Calculated effective electron mass and band gap for a set of crystals that contain sulfur

Below are 11 crystals that contain sulfur with their effective electron mass and band gap. The values were calculated with PBE+D3(BJ), using GPAW. The geometries come from a prior relaxation with PBEsol. The mean atomic mass in the table is not a calculated result. It follows from the formula.

```
crystal             electron mass (mₑ)  mean atomic mass (u)  band gap (eV)
GaInCu2S4 (I-4)                  0.088                    55           0.46
Zn6CdHgS8 (P3m1)                 0.172                    60           0.91
AlGa2InS6 (R3)                   0.114                    47           0.96
AlGaIn2S6 (Cm)                   0.461                    52           1.09
Ga2In2SeS3 (Pm)                  0.250                    68           1.15
In2S3 (Cc)                       0.206                    65           1.65
Ga2S3 (Cc)                       0.244                    47           1.88
Mg3TeS2 (P31m)                   0.237                    44           2.21
Zn3As2S2Cl8 (C2/m)               1.496                    46           2.40
Li8Se3S (Pm-3m)                  0.309                    27           3.68
Li8SeS3 (Pm-3m)                  0.425                    19           4.04
```

Of the crystals in the table, Zn3As2S2Cl8 has the largest effective electron mass, 1.496 mₑ, and GaInCu2S4 the smallest effective electron mass, 0.088 mₑ. Crystals with a larger band gap mostly have a larger effective electron mass as well, though not without exceptions. Mg3TeS2 and AlGaIn2S6 go against this. The band gap of Mg3TeS2 is larger (2.21 eV against 1.09 eV), but its effective electron mass is smaller (0.237 mₑ against 0.461 mₑ).